### Calculated density, lattice parameter a and lattice parameter b for crystals of space group Immm that contain silicon

This data set lists the density, lattice parameter a and lattice parameter b of 6 crystals of space group Immm that contain silicon, all calculated with MS-PBEl in VASP.

```
crystal,density (g/cm³),a (Å),b (Å)
Nb2NiSi2,7.1,3.62,5.05
Nb2PtSi2,9.5,3.77,5.21
Nb2CoSi2,7.1,3.59,5.03
Nb2CuSi2,7.0,3.69,5.17
Zr2AlSi2,5.1,3.89,5.60
Hf2AlSi2,8.8,3.86,5.56
```

In this table, the lattice parameter b and the lattice parameter a put the crystals in identical order.